Table of ionisation energy, minimum direct gap and electron affinity for films with (100) faces that contain germanium

We look at 11 films with (100) faces that contain germanium. The table gives their ionisation energy, minimum direct gap and electron affinity. The values were calculated in GPAW 26.7.0 with HSE06@PBE. Structure relaxation was done earlier, with PBE.

```json
[
  {"crystal": "SiGeO4(100)", "crystal structure": "Cmmm", "film": "12.3 Å", "ionisation energy (eV)": 9.45, "minimum direct gap (eV)": 4.451, "electron affinity (eV)": 5.001},
  {"crystal": "GeO2(100)", "crystal structure": "rutile", "film": "4.5 Å", "ionisation energy (eV)": 9.97, "minimum direct gap (eV)": 4.230, "electron affinity (eV)": 5.835},
  {"crystal": "MgGeN2(100)", "crystal structure": "Pna2_1", "film": "13.9 Å", "ionisation energy (eV)": 5.75, "minimum direct gap (eV)": 2.582, "electron affinity (eV)": 3.200},
  {"crystal": "Ge4Se5S3(100)", "crystal structure": "C2", "film": "10.2 Å", "ionisation energy (eV)": 6.24, "minimum direct gap (eV)": 2.147, "electron affinity (eV)": 4.093},
  {"crystal": "GeSnO4(100)", "crystal structure": "Cmmm", "film": "9.8 Å", "ionisation energy (eV)": 9.11, "minimum direct gap (eV)": 1.946, "electron affinity (eV)": 7.167},
  {"crystal": "Si5Ge(100)", "crystal structure": "Imm2", "film": "7.8 Å, H-capped", "ionisation energy (eV)": 5.10, "minimum direct gap (eV)": 1.900, "electron affinity (eV)": 3.199},
  {"crystal": "GeSe2(100)", "crystal structure": "Fdd2", "film": "12.7 Å", "ionisation energy (eV)": 5.91, "minimum direct gap (eV)": 1.837, "electron affinity (eV)": 4.069},
  {"crystal": "SiGe(100)", "crystal structure": "Pmma", "film": "11.9 Å, H-capped", "ionisation energy (eV)": 4.84, "minimum direct gap (eV)": 1.641, "electron affinity (eV)": 3.276},
  {"crystal": "Si3Ge(100)", "crystal structure": "P2/m", "film": "12.8 Å, H-capped", "ionisation energy (eV)": 5.01, "minimum direct gap (eV)": 1.631, "electron affinity (eV)": 3.534},
  {"crystal": "SiGe4(100)", "crystal structure": "C2/m", "film": "11.6 Å, H-capped", "ionisation energy (eV)": 4.97, "minimum direct gap (eV)": 1.616, "electron affinity (eV)": 3.498},
  {"crystal": "Si4Ge(100)", "crystal structure": "C2/m", "film": "16.9 Å, H-capped", "ionisation energy (eV)": 5.00, "minimum direct gap (eV)": 1.554, "electron affinity (eV)": 3.499}
]
```

The minimum direct gap ranges from 1.554 eV for Si4Ge(100) to 4.451 eV for SiGeO4(100). There is a trend. A larger minimum direct gap tends to go with a higher ionisation energy.

Compare MgGeN2(100) and GeSnO4(100). The minimum direct gap is larger for MgGeN2(100), 2.582 eV against 1.946 eV. Still, the ionisation energy of MgGeN2(100) is lower, 5.75 eV against 9.11 eV. Now group the crystals. Those that contain oxygen number 3. Their minimum direct gap averages 3.542 eV, against 1.863 eV for the others.